Calculated defect formation energy and maximum shift of a host atom of cobalt interstitials

With PBEsol in the unnamed plane-wave code, the defect formation energy and maximum shift of a host atom were calculated for 9 cobalt interstitials, and the table collects the results.

| crystal | crystal structure | defect | defect formation energy (eV) | max. shift of a host atom (Å) |
|---|---|---|---|---|
| CoNi3MoSi7 | R3m | Co interstitial, cell of 37 atoms | -0.82 | 2.40 |
| CoSi2 | fluorite | Co interstitial, cell of 25 atoms | -0.51 | 0.09 |
| CoNiIrSi6 | Imm2 | Co interstitial, cell of 37 atoms | -0.19 | 0.12 |
| CoAu5Sn6 | P-3m1 | Co interstitial, cell of 37 atoms | 0.07 | 0.14 |
| CoNi2S4 | spinel | Co interstitial, cell of 29 atoms | 0.14 | 0.28 |
| ZnCoTe2 | P-4m2 | Co interstitial, +3% biaxial strain in the (001) plane, cell of 33 atoms | 1.04 | 0.08 |
| Co9Ge4B2 | I-42m | Co interstitial, cell of 31 atoms | 1.14 | 0.29 |
| InN | rock salt | Co interstitial, cell of 33 atoms | 3.81 | 0.34 |
| SiC | P6_3mc | Co interstitial, cell of 73 atoms | 4.48 | 0.13 |

The defect formation energy of the Co interstitial in SiC, 4.48 eV, is the highest in the table, and that of the Co interstitial in CoNi3MoSi7, -0.82 eV, is the lowest. No evident pattern links the defect formation energy to the maximum shift of a host atom among these crystals. Among the crystals, 3 contain nickel. Their mean defect formation energy is -0.29 eV, that of the others 1.67 eV. The defects are neutral, and their energies refer to atoms exchanged with the pure elements.